Calculated density of states near the Fermi level, lattice parameter a and maximum zone-centre phonon frequency without LO shift of crystals of space group F-43m that contain osmium

This memo collects calculated density of states near the Fermi level, lattice parameter a and maximum zone-centre phonon frequency without LO shift for 7 crystals of space group F-43m that contain osmium. The calculations were run with PBEsol in GPAW 26.7.0.

```
crystal  DOS within 0.2 eV of the Fermi level (states/eV per atom)  a (Å)  max. phonon at Γ, no LO shift (cm⁻¹)
LaYMgOs                                                      0.726   7.15                                 248.8
LuYMgOs                                                      0.602   6.91                                 268.6
LuYAgOs                                                      0.510   6.83                                 178.2
LuYAuOs                                                      0.488   6.83                                 177.3
YMgScOs                                                      0.682   6.80                                 285.3
LuYZnOs                                                      0.543   6.77                                 185.7
LuYCuOs                                                      0.525   6.70                                 183.2
```

The density of states near the Fermi level ranges from 0.488 states/eV per atom for LuYAuOs to 0.726 states/eV per atom for LaYMgOs. The density of states near the Fermi level and the maximum zone-centre phonon frequency without LO shift mostly move in the same direction. A crystal with a higher density of states near the Fermi level usually also has a higher maximum zone-centre phonon frequency without LO shift.

One exception: LaYMgOs has a higher density of states near the Fermi level than LuYMgOs (0.726 states/eV per atom against 0.602 states/eV per atom), while the maximum zone-centre phonon frequency without LO shift of LaYMgOs is lower (248.8 cm⁻¹ against 268.6 cm⁻¹). Splitting the table by whether the crystals contain magnesium gives 3 crystals with a mean density of states near the Fermi level of 0.670 states/eV per atom, and a mean of 0.516 states/eV per atom for the rest.